For 11 crystals of two elements, we calculated the formation energy, maximum zone-centre phonon frequency without LO shift and volume per atom with PET-OMAD-S, using UPET 0.3.1, and collect the results here. Mean atomic masses come from the chemical formulas, not from the calculations.

| crystal | formation energy (eV/atom) | mean atomic mass (u) | max. phonon at Γ, no LO shift (cm⁻¹) | volume per atom (Å³) |
|---|---|---|---|---|
| LaTe (rock salt) | -1.420 | 133.25 | 145.32 | 32.611 |
| LaHg3 (Cu3Au type) | -0.446 | 185.17 | 102.10 | 25.552 |
| Zr3Ta2 (P3m1) | 0.175 | 127.11 | 185.46 | 20.308 |
| TaNb (Cmmm) | 0.002 | 136.93 | 169.41 | 17.615 |
| MgAg2 (Immm) | -0.184 | 80.02 | 231.37 | 17.188 |
| Ti3Sb (Pm-3n) | -0.440 | 66.34 | 272.71 | 17.090 |
| AgW6 (Fmmm) | 0.169 | 172.99 | 206.22 | 15.821 |
| NbGa3 (I4/mmm) | -0.359 | 75.52 | 235.59 | 15.455 |
| Ta3Si5 (P4/mmm) | -0.047 | 85.41 | 336.77 | 14.802 |
| Mo6C5 (C2/m) | -0.056 | 57.80 | 718.30 | 10.665 |
| ReB2 (P6_3/mmc) | -0.462 | 69.28 | 765.99 | 8.968 |

- Crystals with a higher maximum zone-centre phonon frequency without LO shift tend to have a smaller volume per atom.
- LaTe runs against this trend: its maximum zone-centre phonon frequency without LO shift is higher than that of LaHg3 (145.32 cm⁻¹ against 102.10 cm⁻¹), yet its volume per atom, at 32.611 Å³, is larger than the 25.552 Å³ of LaHg3.
- The largest volume per atom in the table belongs to LaTe (32.611 Å³), the smallest to ReB2 (8.968 Å³).